Computed Fermi velocity and density of states near the Fermi level for crystals of the CsCl type

Using Elk, revPBE+SOC calculations were carried out for 6 crystals of the CsCl type. The table holds their calculated Fermi velocity and density of states near the Fermi level. The calculations used structures relaxed beforehand with PBEsol. The mean atomic mass in the table was not a calculated result but followed from the formula.

| crystal | mean Fermi velocity (×10⁵ m/s) | DOS within 0.2 eV of the Fermi level (states/eV per atom) | mean atomic mass (u) |
|---|---|---|---|
| AlNi | 6.9 | 0.42 | 42.8 |
| ZnNi | 4.5 | 0.58 | 62.0 |
| AlRu | 5.6 | 0.77 | 64.0 |
| TiRu | 7.3 | 0.25 | 74.5 |
| NiMo | 3.3 | 1.55 | 77.3 |
| ZrRu | 7.0 | 0.31 | 96.1 |

Crystals with a higher density of states near the Fermi level mostly had a lower Fermi velocity. AlRu (density of states near the Fermi level 0.77 states/eV per atom, Fermi velocity 5.6 ×10⁵ m/s) and ZnNi (density of states near the Fermi level 0.58 states/eV per atom, Fermi velocity 4.5 ×10⁵ m/s) did not fit: the crystal with the higher density of states near the Fermi level had the higher Fermi velocity. For the 3 entries that contain nickel, the mean Fermi velocity came to 4.9 ×10⁵ m/s. For the others it came to 6.6 ×10⁵ m/s.